The table lists the elastic constant C12 and formation energy of 15 crystals that contain bismuth, calculated with MACE-MPA-0 in MACE.

| crystal | structure | C12 (GPa) | formation energy (eV/atom) |
|---|---|---|---|
| Bi2SbTe2S | P-3m1 | 42.05 | -0.10 |
| Al4BiAs3O12 | R3m | 103.59 | -2.16 |
| CaAg4Bi2 | R-3m | 39.88 | -0.18 |
| ScBiSO2 | I4mm | 58.55 | -2.01 |
| InAu2BiO4 | P-3m1 | 66.73 | -0.95 |
| BaMnBiP | I4/mmm | 10.55 | -0.54 |
| ScAu2BiO4 | P-3m1 | 65.08 | -1.53 |
| Ca2CuBiO4 | P4/mmm | 107.84 | -1.71 |
| PtBi2 | I4/mmm | 56.65 | -0.14 |
| TiAl2BiO6 | R3 | 140.88 | -2.54 |
| Ba2ScBiO6 | P4/mmm | 47.18 | -2.51 |
| Be2GeSnBi4 | I-4 | 35.19 | 0.23 |
| TaCd2BiO6 | R-3 | 122.40 | -1.87 |
| YMnBi2 | I4/mmm | 48.58 | -0.28 |
| KSn2BiO6 | Fm-3m | 98.51 | -1.53 |

- The formation energy ranges from -2.54 eV/atom for TiAl2BiO6 to 0.23 eV/atom for Be2GeSnBi4.
- A tendency is seen for the elastic constant C12 to be lower where the formation energy is higher.
- An exception to this tendency is KSn2BiO6: its formation energy is higher than that of Ba2ScBiO6 (-1.53 eV/atom against -2.51 eV/atom), yet its elastic constant C12 is higher (98.51 GPa against 47.18 GPa).
- Although the formation energy is almost equal for TiAl2BiO6 and Ba2ScBiO6, at -2.54 eV/atom and -2.51 eV/atom, the elastic constant C12 differs markedly: 140.88 GPa for TiAl2BiO6 against 47.18 GPa for Ba2ScBiO6.
- A mean formation energy of -1.87 eV/atom is obtained for the 9 crystals that contain oxygen, compared with -0.17 eV/atom for the others.